# Table of maximum atomic spin moment and density of states near the Fermi level for films that contain aluminium

Here we look at 9 films that contain aluminium. Their maximum atomic spin moment and density of states near the Fermi level were calculated in the unnamed plane-wave code with HSE06, and the table below shows the results. The crystal structures used here had been relaxed beforehand with PBEsol.

```
crystal             crystal structure                     film  max. spin moment of an atom (μB)  DOS within 0.2 eV of the Fermi level (states/eV per atom)
AlNi3(311)                 Cu3Au type                    5.3 Å                               0.9                                                       0.28
Al2GaCo3(110)                  P4/mmm                    4.0 Å                               1.7                                                       0.24
Al4Co3Ni2Ru3(100)                P2/m                   18.2 Å                               1.8                                                       0.34
Al9Co8Ru2Ge(101)                    –  11 Å, Ge at the surface                               1.8                                                       0.25
AlCo3Cu5(100)                       –   8 Å, Co at the surface                               2.0                                                       0.26
Al3Co3Cu3Ir(11-20)                  –   8 Å, Co at the surface                               2.1                                                       0.29
AlFe4Si2(001)                       –  10 Å, Si at the surface                               2.9                                                       0.23
MnAlCo2(110)                  Heusler                    9.9 Å                               3.9                                                       0.22
MnAl(101)                      P4/mmm                    6.4 Å                               3.9                                                       0.34
```

A plot of the maximum atomic spin moment against the density of states near the Fermi level would show the points scattered without a clear trend.